Calculated values of electron affinity and surface energy for 8 films that contain oxygen are collected in the table. The calculations used optB88-vdW in SIESTA.

```
crystal       crystal structure    film  electron affinity (eV)  surface energy (J/m²)
CdSnO3(100)                C2/m   5.8 Å                    6.09                  0.814
Rh2O3(0001)                R-3c   4.6 Å                    5.00                  1.501
Cd2SnO4(010)               Pbam  15.2 Å                    5.63                  1.191
HfO2(010)              P2_12_12  10.3 Å                    1.63                  3.123
SiO2(100)              P4_2/mnm  10.6 Å                    4.42                  1.611
ZnO(10-10)             wurtzite   8.5 Å                    4.59                  1.310
ZrO2(001)              I4_1/amd   5.3 Å                    2.45                  1.353
CuAgO(100)               P4_322   4.4 Å                    5.15                  0.900
```

- Crystals with a larger electron affinity mostly have a lower surface energy, though not without exceptions.
- Against the trend, the surface energy of Rh2O3(0001) (1.501 J/m²) is higher than that of ZnO(10-10) (1.310 J/m²), even though the electron affinity of Rh2O3(0001) is larger, 5.00 eV against 4.59 eV.
- The surface energy is highest for HfO2(010) (3.123 J/m²) and lowest for CdSnO3(100) (0.814 J/m²).